**Calculated minimum optical phonon frequency and heat capacity at 300 K of crystals that contain vanadium**

This table gives minimum optical phonon frequency and heat capacity at 300 K for 17 crystals that contain vanadium, all values calculated with PET-OMAD-S in UPET.

| crystal | structure | min. optical phonon at Γ (cm⁻¹) | isobaric heat capacity at 300 K (J/(K·mol of atoms)) |
|---|---|---|---|
| V3Sn | Pm-3n | 91.0 | 23.5 |
| VPt | Pmma | 96.3 | 23.7 |
| V3Ir | Pm-3n | 130.8 | 23.1 |
| VPd2 | Immm | 138.1 | 23.9 |
| VPt | P4/mmm | 176.1 | 23.6 |
| V3Si | Pm-3n | 188.2 | 22.4 |
| V2Ga | I4/mmm | 206.0 | 23.2 |
| TaVN2 | P-6m2 | 213.6 | 18.3 |
| VGaFe2 | Heusler | 221.1 | 22.6 |
| VMo | Cmmm | 227.1 | 23.1 |
| VAl3 | I4/mmm | 227.5 | 22.0 |
| VAlFe2 | Heusler | 243.3 | 21.7 |
| VAlB | Cmcm | 246.8 | 18.1 |
| V2Al | I4/mmm | 260.0 | 22.6 |
| VSi2 | I4/mmm | 302.2 | 21.4 |
| VB2 | P6/mmm | 459.8 | 15.2 |
| VH2 | fluorite | 1237.7 | 9.1 |

The heat capacity at 300 K broadly runs against the minimum optical phonon frequency: crystals whose minimum optical phonon frequency is higher mostly have a lower heat capacity at 300 K. Although the minimum optical phonon frequency of V2Al is higher than that of TaVN2 (260.0 cm⁻¹ against 213.6 cm⁻¹), its heat capacity at 300 K is higher (22.6 J/(K·mol of atoms) against 18.3 J/(K·mol of atoms)). The tendency likewise fails for VMo and V3Si, since VMo combines the higher minimum optical phonon frequency, 227.1 cm⁻¹ against 188.2 cm⁻¹, with a higher heat capacity at 300 K, 23.1 J/(K·mol of atoms) against 22.4 J/(K·mol of atoms). VH2 has the lowest heat capacity at 300 K (9.1 J/(K·mol of atoms)), and VPd2 the highest (23.9 J/(K·mol of atoms)).